Surface energy and work function across films with (10-10) faces

The table lists the surface energy and work function of 10 films with (10-10) faces, calculated with PBE in VASP 6.6.1.

| crystal | crystal structure | film | surface energy (J/m²) | work function (eV) |
|---|---|---|---|---|
| Al2InN3(10-10) | P-3m1 | 5.2 Å | 2.62 | 3.87 |
| ZrHf5N6(10-10) | P-62m | 14.2 Å | 2.55 | 3.99 |
| Ti2O(10-10) | CdI2 type | 5.2 Å | 2.50 | 3.54 |
| Zr2AlN(10-10) | P6_3/mmc | 5.6 Å | 1.93 | 4.06 |
| TaAl(10-10) | R-3m | 4.2 Å | 1.84 | 4.04 |
| HfAl2(10-10) | P6_3/mmc | 4.5 Å | 1.66 | 3.86 |
| Zn(10-10) | hcp | 9.2 Å | 0.52 | 4.23 |
| Ba4CdHgSn2(10-10) | R-3m | 8.7 Å | 0.50 | 2.76 |
| MgIn5(10-10) | P-62m | 15.1 Å | 0.34 | 3.85 |
| PdTe2(10-10) | CdI2 type | 10.6 Å | 0.33 | 4.84 |

The surface energy and the work function show no clear relation in this table. Of all entries, Al2InN3(10-10) reaches the highest surface energy (2.62 J/m²), while PdTe2(10-10) stays at the lowest (0.33 J/m²).